This table gives the outward shift of the neighbours, maximum gap near the Fermi level and defect formation energy for 11 point defects in crystals that contain oxygen. The values come from calculations with PBEsol, done in VASP.

| crystal | crystal structure | defect | mean outward shift of neighbours (Å) | max. gap near the Fermi level (eV) | defect formation energy (eV) |
|---|---|---|---|---|---|
| AlHO2 | Pmn2_1 | O vacancy (site 2 of 2), cell of 31 atoms | -1.176 | 6.2 | 4.90 |
| LaGaO3 | R-3c | Ga-on-La antisite, cell of 30 atoms | -0.443 | 2.2 | 6.03 |
| Hf3SnO8 | Immm | O vacancy (site 3 of 3), cell of 23 atoms | -0.128 | 2.0 | 4.90 |
| HfTiO4 | Pmc2_1 | O vacancy (next to 2 Ti), cell of 23 atoms | -0.025 | 2.8 | 6.03 |
| MgZn3O4 | I-42m | Mg-on-Zn antisite (site 1 of 2), cell of 32 atoms | -0.009 | 1.4 | -2.41 |
| ZrTi3O8 | Cmmm | Zr-on-Ti antisite (site 2 of 2), cell of 24 atoms | 0.095 | 2.1 | -0.83 |
| Cu7AgO4 | R-3m | Cu vacancy (site 2 of 3), cell of 23 atoms | 0.103 | 0.7 | 0.60 |
| GeSnO4 | Pnc2 | Sn-on-Ge antisite, cell of 24 atoms | 0.115 | 1.6 | 0.12 |
| Li16TaNbP8O | R3 | Li vacancy (site 3 of 8), cell of 26 atoms | 0.187 | 1.8 | 2.20 |
| Ba2TaAlO6 | P4/mmm | Ta vacancy, cell of 39 atoms | 0.211 | 2.7 | 15.10 |
| AlInO3 | R32 | Al vacancy, cell of 39 atoms | 0.225 | 2.4 | 11.90 |

Crystals with a larger maximum gap near the Fermi level mostly have a higher defect formation energy as well. There are exceptions. The O vacancy in AlHO2 and the Al vacancy in AlInO3 go against this tendency. The maximum gap near the Fermi level of the O vacancy in AlHO2 is larger, 6.2 eV against 2.4 eV. Yet its defect formation energy is lower, 4.90 eV against 11.90 eV. The tendency also fails for the Zr-on-Ti antisite in ZrTi3O8 and the Cu vacancy in Cu7AgO4. Of the two, the Zr-on-Ti antisite in ZrTi3O8 has the larger maximum gap near the Fermi level, 2.1 eV against 0.7 eV. Even so, its defect formation energy of -0.83 eV is lower than the value of 0.60 eV for the Cu vacancy in Cu7AgO4. The maximum gap near the Fermi level is largest for the O vacancy in AlHO2, with 6.2 eV. It is smallest for the Cu vacancy in Cu7AgO4, with 0.7 eV. The 3 crystals that contain aluminium have a mean maximum gap near the Fermi level of 3.8 eV. For the others, the mean is 1.8 eV. Each defect is neutral. Its energy is given for atoms exchanged with the pure elements.